**Minimum direct gap, electron affinity and ionisation energy for a set of films that contain oxygen**

The table below lists the minimum direct gap, electron affinity and ionisation energy of 6 films that contain oxygen, all calculated with PBE+rVV10L in VASP. We take the structures as relaxed with PBEsol, a separate method from the one behind the tabulated values.

<table>
<tr><th>crystal</th><th>crystal structure</th><th>film</th><th>minimum direct gap (eV)</th><th>electron affinity (eV)</th><th>ionisation energy (eV)</th></tr>
<tr><td>SiO2(001)</td><td>P4_32_12</td><td>8.8 Å</td><td>3.560</td><td>4.560</td><td>8.09</td></tr>
<tr><td>LiInO2(100)</td><td>I4_1/amd</td><td>6.5 Å</td><td>2.079</td><td>3.614</td><td>5.46</td></tr>
<tr><td>ZrHfO4(010)</td><td>Pc</td><td>10.1 Å</td><td>3.499</td><td>3.651</td><td>7.08</td></tr>
<tr><td>ZrGeO4(001)</td><td>I4_1/a</td><td>5.3 Å</td><td>3.787</td><td>3.798</td><td>7.41</td></tr>
<tr><td>ScGa2InO6(10-10)</td><td>P-3m1</td><td>8.6 Å</td><td>1.917</td><td>4.496</td><td>6.36</td></tr>
<tr><td>MgZr2O5(001)</td><td>Cmcm</td><td>5.2 Å</td><td>3.716</td><td>2.018</td><td>5.45</td></tr>
</table>

There is a tendency, rather than a strict rule, for a higher ionisation energy to accompany a larger electron affinity. Compare ZrHfO4(010) with ScGa2InO6(10-10). The ionisation energy is 7.08 eV for ZrHfO4(010) and 6.36 eV for ScGa2InO6(10-10), so ZrHfO4(010) has the higher ionisation energy, but its electron affinity is smaller: 3.651 eV against 4.496 eV. The mean electron affinity is 3.156 eV among the 3 crystals that contain zirconium and 4.223 eV among those that do not. Although LiInO2(100) and MgZr2O5(001) are almost matched in ionisation energy (5.46 eV versus 5.45 eV), they are well apart in electron affinity (3.614 eV versus 2.018 eV).